**Crystals that contain hafnium and their band gaps**

The table below lists the band gaps of 16 crystals that contain hafnium, calculated with PBE0 in VASP 6.6.1. The crystal structures were relaxed beforehand with another method, PBEsol. Unlike the other columns, the mean atomic mass comes from the chemical formula, not from the calculations.

| crystal | structure | mean atomic mass (u) | band gap (eV) |
|---|---|---|---|
| HfSi3C4 | P-4m2 | 38.8 | 2.127 |
| HfGeO3 | cubic perovskite | 59.8 | 3.311 |
| HfSnPb2O6 | P4/mmm | 80.8 | 4.320 |
| Sr2HfTiO6 | P4/mmm | 49.8 | 4.740 |
| HfSnO4 | Cmmm | 60.2 | 4.784 |
| Sr2HfSnO6 | P4/mbm | 56.8 | 5.429 |
| HfSiGe4Sn2O16 | P1 | 41.3 | 5.618 |
| KLaHf2O6 | P4/mmm | 63.1 | 5.766 |
| BaSrHf2O6 | Cmmm | 67.8 | 5.911 |
| HfTiO4 | P2_1/m | 48.4 | 5.927 |
| Ba2SrHf3O9 | Cmmm | 69.4 | 5.945 |
| Zr3HfO8 | C2/m | 48.3 | 6.094 |
| SrHfAl2O6 | R32 | 41.6 | 6.129 |
| ZrHfO4 | Pc | 55.6 | 6.169 |
| Sr2ZrHfO6 | I4/m | 54.1 | 6.206 |
| Sr2HfSnO6 | I4/m | 56.8 | 6.683 |

In this table, mean atomic mass and band gap show no clear relation. Among these crystals, HfSi3C4 has the smallest band gap (2.127 eV) and Sr2HfSnO6 (I4/m) the largest (6.683 eV).